In this exercise we examine 10 films that contain magnesium. The table reports their electron affinity and band gap, each calculated with LDA as implemented in CP2K 2026.2. The crystal structures used here had previously been relaxed with PBEsol.

\begin{tabular}{lrrrr}
\hline
crystal & crystal structure & film & electron affinity (eV) & band gap (eV) \\
\hline
MgPbO3(11-20) & R3c & 8.1 Å & 6.478 & 0.7 \\
MgSiP2(110) & I-42d & 8.1 Å & 4.529 & 1.1 \\
MgZn3O4(010) & Cm & 6.5 Å & 4.492 & 1.8 \\
Mg4ZnO5(100) & C2/m & 4.3 Å & 4.322 & 0.4 \\
MgCd2AsP(11-20) & P3m1 & 4.2 Å & 4.176 & 0.9 \\
MgSiO3(100) & C2/m & 18.5 Å & 3.800 & 4.4 \\
Mg3ZnO4(11-20) & R-3m & 7.5 Å & 3.720 & 1.2 \\
MgTe(11-20) & wurtzite & 6.8 Å & 3.493 & 2.6 \\
La2MgTiO6(010) & P2\_1/c & 11.1 Å & 3.172 & 2.9 \\
MgSiN2(010) & Pna2\_1 & 6.5 Å & 3.166 & 2.7 \\
\hline
\end{tabular}

The band gap and the electron affinity tend to move in opposite directions: where the band gap is larger, the electron affinity is mostly smaller. The tendency does not hold in every case. Compare MgSiP2(110) and Mg4ZnO5(100): the former has the larger band gap (1.1 eV against 0.4 eV), but its electron affinity is larger (4.529 eV against 4.322 eV). Among these crystals, MgSiO3(100) has the largest band gap and Mg4ZnO5(100) the smallest.